Computed elastic constant C33 and basal-plane lattice thermal conductivity at 300 K of selected crystals that contain tellurium

This table gives the elastic constant C33 and basal-plane lattice thermal conductivity at 300 K of 6 crystals that contain tellurium, as obtained from PBEsol calculations carried out in GPAW.

<table>
<tr><th>crystal</th><th>C33 (GPa)</th><th>basal-plane lattice thermal conductivity at 300 K (W/(m K))</th></tr>
<tr><td>Be4Te3Se (P-4m2)</td><td>104.5</td><td>49.8</td></tr>
<tr><td>Mg3TeSe2 (I-4m2)</td><td>51.2</td><td>9.3</td></tr>
<tr><td>ZnBeTeSe (P3m1)</td><td>137.8</td><td>23.6</td></tr>
<tr><td>Zn2TeSe (P-4m2)</td><td>78.5</td><td>13.0</td></tr>
<tr><td>KNaTe (P4/nmm)</td><td>30.0</td><td>1.6</td></tr>
<tr><td>Zn2TeS (P3m1)</td><td>121.7</td><td>10.8</td></tr>
</table>

In most cases, a higher basal-plane lattice thermal conductivity at 300 K goes together with a higher elastic constant C33. A comparison of Be4Te3Se with ZnBeTeSe runs against this tendency: Be4Te3Se has a higher basal-plane lattice thermal conductivity at 300 K (49.8 W/(m K) against 23.6 W/(m K)), and yet its elastic constant C33, 104.5 GPa, is lower than the 137.8 GPa of ZnBeTeSe.

If the table is split into the 3 crystals that contain zinc and the others, the mean elastic constant C33 is 112.7 GPa for the first group and 61.9 GPa for the second. The elastic constant C33 is highest for ZnBeTeSe (137.8 GPa) and lowest for KNaTe (30.0 GPa).